We calculated the densities of states near the Fermi level of 12 crystals of space group P-3m1 with r2SCAN in GPAW, and the table summarizes the results. The crystal structures had been relaxed with PBE before these calculations. The mean atomic mass in the table is not a result of the calculations. It follows directly from the formula.

| crystal | DOS within 0.2 eV of the Fermi level (states/eV per atom) | mean atomic mass (u) |
|---|---|---|
| NiAuBi2 | 0.453 | 168.4 |
| FeMoP2 | 0.588 | 53.4 |
| Al3NiCu2 | 0.191 | 44.5 |
| Al2CuRu3 | 1.069 | 70.1 |
| YCd2Ge2 | 0.339 | 91.8 |
| YGe2Pb2 | 0.340 | 129.7 |
| HfTi2N3 | 0.354 | 52.7 |
| Ru2Ge3 | 0.489 | 84.0 |
| ZrTi2N3 | 0.362 | 38.2 |
| YAl2Si2 | 0.304 | 39.8 |
| Nb4BPTe2 | 0.551 | 83.6 |
| Ge2Sn | 0.138 | 88.0 |

Al2CuRu3 has the highest density of states near the Fermi level in the table (1.069 states/eV per atom), and Ge2Sn the lowest (0.138 states/eV per atom). The mean atomic mass and the density of states near the Fermi level do not appear to be related in any clear way for these crystals.